# Point defects in crystals that contain gallium: maximum atomic spin moment and change in volume per atom

Below are 8 point defects in crystals that contain gallium with their maximum atomic spin moment and change in volume per atom, all computed with HISS using the unnamed code.

```
crystal,crystal structure,defect,max. spin moment of an atom (μB),change in volume (%)
TaGaO4,P2/c,"P-doped, cell of 24 atoms",0.2,6.42
Ga2O3,C2/m,25% Ni,0.9,-2.43
GaCuSe2,I-42d,"W-doped, cell of 32 atoms",0.7,0.58
NbGaO4,P2/c,"Mo-doped, cell of 48 atoms",0.6,-0.13
Ga7SbAs3P3,Imm2,"Fe-doped, cell of 28 atoms",3.9,0.36
GaAgO2,Pna2_1,"P-doped, cell of 32 atoms",0.3,2.84
InGaZnO4,R3m,"Li-doped, cell of 28 atoms",0.6,1.34
AlGaPN,Pmn2_1,12.5% Mn,3.9,-0.28
```

On the whole, the maximum atomic spin moment is smaller for crystals whose change in volume per atom is larger. Not every pair fits. Although the change in volume per atom of W-doped GaCuSe2 is larger than that of Mo-doped NbGaO4 (0.58 %, -0.13 %), its maximum atomic spin moment, 0.7 μB, is larger than the 0.6 μB of Mo-doped NbGaO4. The largest change in volume per atom belongs to P-doped TaGaO4, at 6.42 %, and the smallest change in volume per atom to Ga2O3 with 25% Ni, at -2.43 %.